In the table, calculated values of the defect formation energy and maximum gap near the Fermi level are given for 16 point defects in crystals that contain bismuth. The calculations were performed with VASP at the PBE+D3(BJ) level.

```
crystal,crystal structure,defect,defect formation energy (eV),max. gap near the Fermi level (eV)
Bi2Te3,R-3m,"Te vacancy (3-fold site), cell of 34 atoms",1.711,0.415
Bi4Te3S3,P2/m,"S-on-Te antisite (3-fold site), cell of 30 atoms",-0.283,0.291
BiSb3Te5Se,Cm,"Sb-on-Te antisite (site 2 of 5), cell of 30 atoms",0.683,0.207
MnBi2Te2Se2,R-3m,"Mn-on-Te antisite, cell of 28 atoms",2.111,0.285
BiF5,I4/m,"F vacancy (1-fold site), cell of 23 atoms",-0.690,3.444
Bi3SbTe6,R3m,"Te vacancy (site 5 of 6), cell of 29 atoms",1.944,0.251
Bi3SbTe5S,Cm,"O interstitial, cell of 31 atoms",-0.718,0.262
Bi2Sb2Te3Se3,R3m,"O interstitial, cell of 31 atoms",-0.646,0.293
BiSb3Te3S3,R3m,"S interstitial, cell of 31 atoms",0.782,0.384
BiSbTe2Se,Pm,"Te vacancy (next to 3 Bi and 3 Sb), cell of 29 atoms",1.626,0.232
Bi2Te2Se,R3m,"Te-on-Se antisite, cell of 35 atoms",0.311,0.335
BiSCl,Pnma,"S vacancy, cell of 23 atoms",1.710,1.552
PbBi4Te7,P-3m1,"Te-on-Bi antisite (site 2 of 2), cell of 36 atoms",1.286,0.247
BiSb3Te3Se3,Pm,"Se-on-Te antisite (next to 2 Bi and 1 Sb), cell of 40 atoms",-0.234,0.261
BiSb3Te6,R3m,"Sb vacancy (site 2 of 3), cell of 29 atoms",1.707,0.328
Bi2Sb2Te3S3,R3m,"Te-on-Sb antisite (site 1 of 2), cell of 30 atoms",1.076,0.354
```

No systematic dependence of the defect formation energy on the maximum gap near the Fermi level can be discerned from these data. The largest maximum gap near the Fermi level in the table is found for the F vacancy in BiF5 (3.444 eV), and the smallest for the Sb-on-Te antisite in BiSb3Te5Se (0.207 eV). Only neutral defects are treated here, and the pure elements serve as the reservoir for exchanged atoms in the energies.